The table below lists the lattice parameter b and lattice parameter a of 9 crystals of space group P2_1/c that contain arsenic, calculated with PBEsol in the unnamed code. Whereas the other quantities were calculated, the mean atomic mass is fixed by the chemical formula.

```
crystal	mean atomic mass (u)	b (Å)	a (Å)
LaAs2	96	6.8301	4.18
IrAs2	114	6.0768	6.06
RhAs2	84	6.0729	6.05
OsAsS	99	5.8884	5.92
RuAsS	69	5.8696	5.88
NiPtAs4	92	5.8521	5.85
CoAs2	70	5.8044	5.85
FeAsSe	70	5.7809	5.85
FeAsS	54	5.5867	5.66
```

In most cases, a higher mean atomic mass is accompanied by a larger lattice parameter b. Compared with RuAsS, CoAs2 has the higher mean atomic mass (70 u against 69 u) and nevertheless the smaller lattice parameter b (5.8044 Å against 5.8696 Å), contrary to the tendency.